**Young's modulus, bulk modulus and volume per atom in a set of crystals that contain aluminium**

Each row is one of 18 crystals that contain aluminium. The Young's modulus, bulk modulus and volume per atom come from calculations with PET-OMat-S. The program was UPET 0.3.1.

```
crystal	structure	Young's modulus (GPa)	bulk modulus (GPa)	volume per atom (Å³)
Al2In3Bi2As3	R3m	54	42.95	31.045
AlIn4Sb4As	P1	54	41.01	33.624
Al2GaInSb4	Pm	61	43.52	31.708
AlCu4Ag3	Pmm2	72	113.17	14.438
GaAlSb2	P-4m2	74	48.10	30.140
AlGa3Sb3P	R3m	77	50.59	27.594
Al3Ga3In2As8	C2	85	58.89	25.105
Al4In2As3P3	P3m1	88	65.49	23.957
TiAl4CoNi2	Pm	95	106.59	14.206
Al4AsP2N	Pm	118	86.17	18.456
Al2Co3Cu3	Amm2	148	151.08	11.764
Al2NiCu	Heusler	149	140.32	12.517
Al4Co3	Cm	166	117.39	13.045
HfAlC2	P-6m2	176	165.66	13.381
Al8Co3Ni4Rh	P4/mmm	185	165.25	12.094
AlGa3In2N6	Cm	219	149.25	12.854
Al8CoNiRh2Ru4	Cmmm	258	182.91	13.179
ScAlInN3	C2/c	298	197.04	11.071
```

Here volume per atom and bulk modulus mostly move in opposite directions. A larger volume per atom usually comes with a lower bulk modulus. HfAlC2 and Al2NiCu break the pattern. With 13.381 Å³ against 12.517 Å³, HfAlC2 has the larger volume per atom. Its bulk modulus of 165.66 GPa is higher than the 140.32 GPa of Al2NiCu. Likewise, compare Al8CoNiRh2Ru4 with Al2Co3Cu3. With 13.179 Å³, Al8CoNiRh2Ru4 has the larger volume per atom, while Al2Co3Cu3 has 11.764 Å³. Still, the bulk modulus of Al8CoNiRh2Ru4 is higher: 182.91 GPa, whereas Al2Co3Cu3 has 151.08 GPa. Take the averages. The 4 crystals that contain antimony come to 30.767 Å³ in volume per atom, and the rest to 16.222 Å³. The largest volume per atom belongs to AlIn4Sb4As, with 33.624 Å³. The smallest volume per atom belongs to ScAlInN3, with 11.071 Å³. Compare Al4Co3 and Al8CoNiRh2Ru4. The volume per atom is nearly equal, 13.045 Å³ against 13.179 Å³, but the bulk modulus is not: 117.39 GPa for Al4Co3, 182.91 GPa for Al8CoNiRh2Ru4.